Calculations with SevenNet-0+D3(BJ) in SevenNet provided the longitudinal speed of sound and shear modulus for the 13 crystals that contain indium in the following table.

| crystal | longitudinal speed of sound (km/s) | shear modulus (GPa) |
|---|---|---|
| Al2InN3 (Immm) | 7.788 | 123.2 |
| AlInO3 (R3c) | 6.843 | 86.9 |
| In4Si3GeO14 (R-3m) | 7.266 | 84.9 |
| AlGa2InO6 (P-3m1) | 6.863 | 66.0 |
| Al2GaInO6 (Cm) | 6.768 | 60.4 |
| AlInCu2O4 (C2/m) | 5.988 | 45.6 |
| MgIn4CdO8 (F-43m) | 5.455 | 41.9 |
| AlInCu2O4 (P2/m) | 5.920 | 40.8 |
| Al2Ga2InP5 (Imm2) | 5.721 | 28.0 |
| AlIn2AsN2 (Cm) | 4.531 | 23.4 |
| Y2InCu3O6 (C2/m) | 5.147 | 18.0 |
| In2BiAs (P-4m2) | 2.894 | 9.0 |
| InAsO4 (P3_121) | 2.666 | 8.2 |

For shear modulus, the extremes are Al2InN3 with 123.2 GPa and InAsO4 with 8.2 GPa. Crystals with a higher shear modulus mostly have a higher longitudinal speed of sound as well. For AlInO3 and In4Si3GeO14, the tendency is reversed. Although AlInO3 has the higher shear modulus (86.9 GPa against 84.9 GPa), its longitudinal speed of sound of 6.843 km/s is lower than that of In4Si3GeO14, 7.266 km/s. Taking only the 3 crystals that contain arsenic, the mean shear modulus comes to 13.5 GPa. The remaining crystals give 59.6 GPa.